**Table of minimum direct gap, mean nearest-neighbour distance and surface energy for films with (110) faces**

For 12 films with (110) faces I have put together the minimum direct gap, mean nearest-neighbour distance and surface energy below. None of these numbers are measured. They come from PBEsol calculations run in the unnamed code.

\begin{tabular}{lrrrrr}
\hline
crystal & crystal structure & film & minimum direct gap (eV) & mean nearest-neighbour distance (Å) & surface energy (J/m²) \\
\hline
ScN(110) & zinc blende & 5.1 Å & 1.54 & 2.03 & 1.69 \\
AlWO4(110) & C2/m & 14.5 Å & 0.78 & 1.87 & 1.56 \\
ScTaO4(110) & P2/c & 11.0 Å & 3.38 & 1.91 & 1.48 \\
MgTa2O6(110) & Pmn2\_1 & 8.9 Å & 3.04 & 1.87 & 1.48 \\
Mg2C(110) & antifluorite & 15.3 Å & 0.64 & 2.30 & 1.45 \\
MgZnO2(110) & P4/mmm & 12.7 Å & 2.71 & 2.11 & 0.87 \\
MgSe(110) & rock salt & 9.7 Å & 0.77 & 2.64 & 0.85 \\
SrF2(110) & fluorite & 8.2 Å & 5.69 & 2.41 & 0.57 \\
SnSiO4(110) & C222\_1 & 15.3 Å & 2.80 & 1.69 & 0.50 \\
ZnTe(110) & zinc blende & 8.6 Å & 1.85 & 2.58 & 0.33 \\
SrCaSbI(110) & P4/mmm & 16.5 Å & 0.21 & 3.16 & 0.28 \\
PbSe(110) & rock salt & 4.4 Å & 1.72 & 2.82 & 0.28 \\
\hline
\end{tabular}

There is a tendency for a higher surface energy to go with a smaller mean nearest-neighbour distance. It is a tendency, not a strict rule. The tendency does not hold for ScN(110) and SnSiO4(110). Although ScN(110) has a higher surface energy (1.69 J/m² against 0.50 J/m²), its mean nearest-neighbour distance (2.03 Å) is larger than that of SnSiO4(110) (1.69 Å).